### Values of density and mean nearest-neighbour distance in crystals that contain zirconium

Using GPAW and PBE, we obtained the density and mean nearest-neighbour distance of 16 crystals that contain zirconium, listed in the table that follows. The mean atomic mass is not produced by the calculations but is fixed by the formula.

| crystal | structure | mean atomic mass (u) | density (g/cm³) | mean nearest-neighbour distance (Å) |
|---|---|---|---|---|
| MgZr | WC type | 58 | 4.3 | 3.05 |
| Zr2VZn3 | R-3m | 72 | 7.0 | 2.75 |
| ZrGe3Sn4 | P3m1 | 98 | 5.2 | 2.69 |
| Zr3HfSe8 | P-42m | 90 | 6.2 | 2.68 |
| SrZrNi2Sb2 | R3m | 90 | 6.6 | 2.63 |
| ZrSeS | R3m | 67 | 4.4 | 2.61 |
| Zr2HfTiSi4 | Pm | 65 | 6.4 | 2.58 |
| Zr4Co7Ge6 | Im-3m | 71 | 8.2 | 2.52 |
| ZrTaAlC | P-6m2 | 78 | 8.2 | 2.40 |
| ZrHfCo4Si4 | C2/m | 62 | 7.6 | 2.37 |
| ScZrN2 | P4/mmm | 41 | 5.8 | 2.27 |
| Zr7NbC4 | R3m | 65 | 6.4 | 2.24 |
| SrZrAl2O6 | P4/mmm | 33 | 5.3 | 2.00 |
| ZrHf2O6 | C222 | 60 | 4.0 | 1.96 |
| Zr3Hf3Ge2O16 | C2 | 50 | 7.5 | 1.96 |
| ZrTiO4 | I4_1/a | 34 | 5.1 | 1.91 |

Crystals with a higher mean atomic mass tend to have a larger mean nearest-neighbour distance as well, though not necessarily without exceptions. The trend does not hold for ZrTaAlC and MgZr. Although the mean atomic mass of ZrTaAlC is higher (78 u versus 58 u), its mean nearest-neighbour distance (2.40 Å) is smaller than that of MgZr (3.05 Å).